**The minimum direct gaps of crystals that contain gallium**

None of the values in this table are measured. The minimum direct gaps of these 11 crystals that contain gallium come from HSE06 calculations carried out in the unnamed plane-wave code. Keep in mind that the structures were not relaxed with the same method: the relaxation was done with r2SCAN. The mean atomic mass follows from the formula of each crystal and was not calculated.

| crystal | structure | minimum direct gap (eV) | mean atomic mass (u) |
|---|---|---|---|
| Al3Ga2As5 | R3m | 1.90 | 60 |
| Ga5SbAs3P | R3m | 0.50 | 73 |
| Ga2AsP | P3m1 | 1.88 | 61 |
| YGa2N3 | P2_1/m | 2.18 | 45 |
| Sc2AlGaO6 | P-6m2 | 5.16 | 28 |
| Ti2GaPt2Sb | I-42d | 1.42 | 113 |
| Ga3In4AsP6 | Cm | 1.59 | 66 |
| Ga3SbAsP | Imm2 | 1.07 | 73 |
| AlGaSe5 | I-4 | 2.47 | 70 |
| ScGaCu2O4 | P-3m1 | 3.66 | 38 |
| Ga2O3 | C2/m | 4.20 | 37 |

A higher mean atomic mass usually goes with a smaller minimum direct gap in this table. This is a tendency, and it has exceptions. The tendency does not hold everywhere. Take AlGaSe5 and Al3Ga2As5: AlGaSe5 has the higher mean atomic mass, 70 u against 60 u, but its minimum direct gap of 2.47 eV is larger than the 1.90 eV of Al3Ga2As5. Of all the crystals listed, Sc2AlGaO6 has the largest minimum direct gap (5.16 eV) and Ga5SbAs3P the smallest (0.50 eV). Among the crystals that contain oxygen, of which there are 3, the minimum direct gap averages 4.34 eV. The rest of the table averages 1.63 eV.

Calculations of this kind do not show whether all of these crystals can be made. Some of them exist only on paper.